Computed Young's modulus and effective hole mass of selected crystals of space group P-43m

We calculated the Young's modulus and effective hole mass of 10 crystals of space group P-43m with r2SCAN, using VASP 6.6.1. The results are collected in the table.

| crystal | Young's modulus (GPa) | hole mass (mₑ) |
|---|---|---|
| In4SbP3 | 78 | 0.09 |
| Si3P4 | 149 | 0.31 |
| Cd4SeS3 | 45 | 0.32 |
| Al4AsP3 | 127 | 0.34 |
| GaAl3N4 | 310 | 0.64 |
| Nb4Co4Si3Ge | 293 | 0.56 |
| GaAl3As4 | 114 | 0.23 |
| GaB3N4 | 588 | 0.64 |
| Al4Sb3P | 90 | 0.22 |
| Si5Sn3 | 115 | 0.16 |

No crystal in the table exceeds the Young's modulus of GaB3N4, which is 588 GPa, and none falls below that of Cd4SeS3, which is 45 GPa. If one sorts the crystals by effective hole mass, the Young's modulus mostly increases along with it: a larger effective hole mass tends to come with a higher Young's modulus. The tendency does not hold for Cd4SeS3 and Si5Sn3. With 0.32 mₑ against 0.16 mₑ, Cd4SeS3 has the larger effective hole mass, but with 45 GPa against 115 GPa, its Young's modulus is lower. If we separate the 3 crystals that contain gallium from the rest, their mean Young's modulus is 337 GPa, against 128 GPa for the rest.